# Table: volume per atom, bulk modulus and shear modulus for crystals of space group Cm

The following values of the volume per atom, bulk modulus and shear modulus refer to 19 crystals of space group Cm and were obtained from SevenNet-l3i5 calculations performed with SevenNet 0.13.0. Unlike the other columns, the mean atomic mass needs no calculation. The formula gives it.

| crystal | mean atomic mass (u) | volume per atom (Å³) | bulk modulus (GPa) | shear modulus (GPa) |
|---|---|---|---|---|
| Bi2TeC | 139.4 | 24.959 | 49 | 23.1 |
| AlIn4Sb5 | 109.5 | 35.197 | 38 | 13.1 |
| AlIn4SbAs4 | 90.8 | 29.699 | 50 | 21.2 |
| Al2Ga2InSb2As3 | 77.7 | 27.266 | 52 | 23.2 |
| Ge13Sn | 75.9 | 24.493 | 57 | 24.1 |
| ZrHf3Si8 | 70.9 | 16.520 | 130 | 70.6 |
| Fe3Co3Ni4Pd2 | 66.0 | 11.562 | 180 | 73.1 |
| Rb6AlTlO6 | 60.0 | 22.238 | 32 | 9.3 |
| Al5Cu2Ag2Rh | 58.1 | 15.897 | 109 | 31.8 |
| Ta2Nb4S15 | 57.8 | 23.280 | 37 | 18.8 |
| Mg3ZnSe4 | 56.8 | 26.241 | 47 | 17.3 |
| AlGaIn6N8 | 56.1 | 14.730 | 139 | 59.6 |
| HfTiNbVSi8 | 49.6 | 14.757 | 160 | 62.2 |
| AlGa5P5N | 45.4 | 18.878 | 82 | 39.1 |
| ZrTi2NbSi8 | 42.0 | 15.131 | 152 | 71.9 |
| CuAgSi4P6 | 39.1 | 18.578 | 79 | 31.5 |
| TaNbAl2O8 | 38.0 | 12.167 | 176 | 71.8 |
| ScAlGaN3 | 30.6 | 12.307 | 162 | 68.5 |
| ScZn2Al3O8 | 27.5 | 10.568 | 181 | 69.0 |

Start with the extremes. AlIn4Sb5 has the largest volume per atom in the table, at 35.197 Å³. ScZn2Al3O8 has the smallest, at 10.568 Å³. A rough rule holds in this set. A larger volume per atom tends to come with a lower bulk modulus. Treat it as a tendency only. The trend does not hold for every pair. Compare AlIn4SbAs4 with Rb6AlTlO6. The volume per atom of AlIn4SbAs4 is 29.699 Å³, that of Rb6AlTlO6 is 22.238 Å³. But the bulk modulus of AlIn4SbAs4 is higher, at 50 GPa against 32 GPa.